This step of the workflow collects the work function and surface energy of 16 films that contain titanium, each calculated with PBEsol using Quantum ESPRESSO 7.5.

```
crystal         crystal structure    film  work function (eV)  surface energy (J/m²)
Hf2TiMoC4(010)               C2/m   7.9 Å                3.63                   3.41
TiMo2(001)                   Fmmm  19.7 Å                4.87                   2.91
TiTa2(0001)                 P-3m1   5.7 Å                3.90                   2.85
HfTi(100)                      C2  14.4 Å                3.77                   2.19
TiMoN(100)                  I-4m2   6.3 Å                3.94                   2.14
Ti3MoN2(010)                 Imm2   4.2 Å                3.35                   2.06
TiS(11-20)                WC type  11.3 Å                3.61                   2.01
TiRh(11-20)               WC type   8.6 Å                3.97                   1.98
Ti2ZnSi(110)                 Pmmm   8.9 Å                4.58                   1.85
TiTaNbC3(110)                I4mm   8.8 Å                3.80                   1.73
TiPdSi2(100)               Pmn2_1   3.9 Å                4.56                   1.47
TiNbN2(001)              I4_1/amd  10.7 Å                3.15                   1.44
Ti2Al2CN(010)                Imm2   4.2 Å                3.76                   1.38
TiVN2(110)                 P4/mmm   8.3 Å                3.31                   1.30
TiAsTe(100)                  Immm   7.1 Å                4.62                   1.24
LiTiS2(10-10)               P-3m1  11.7 Å                4.60                   0.69
```

The values in the table do not show any clear tendency linking the surface energy with the work function. The 4 crystals that contain molybdenum have a mean surface energy of 2.63 J/m², against 1.68 J/m² for the rest. Of the crystals in the table, Hf2TiMoC4(010) has the highest surface energy, at 3.41 J/m², and LiTiS2(10-10) has the lowest, at 0.69 J/m².